This table collects calculated lattice parameter a and elastic constant C11 for 11 crystals of space group I-4m2 that contain cobalt. The method throughout is PET-OMat-S, and the program is UPET.

```
crystal,a (Å),C11 (GPa)
La2Ga5In5Co,4.523,78.71
LaCoAgSi2,4.204,162.75
CdCo4O5,3.371,177.35
HfTiCoSi2,3.743,198.47
CaMnCoP2,3.841,234.41
CoNi2Pd,3.632,235.28
CaFeCoP2,3.796,244.79
NbCoNiSi2,3.595,280.61
CoPdB2,3.067,342.67
CoNiB2,2.957,368.43
CoPtB2,3.158,369.69
```

As a rule, crystals with a larger lattice parameter a have a lower elastic constant C11, though the tendency is not strict. CaFeCoP2 and CdCo4O5 show an exception. The lattice parameter a is larger for CaFeCoP2 (3.796 Å, against 3.371 Å for CdCo4O5), yet the elastic constant C11 of CaFeCoP2 is higher: 244.79 GPa against 177.35 GPa.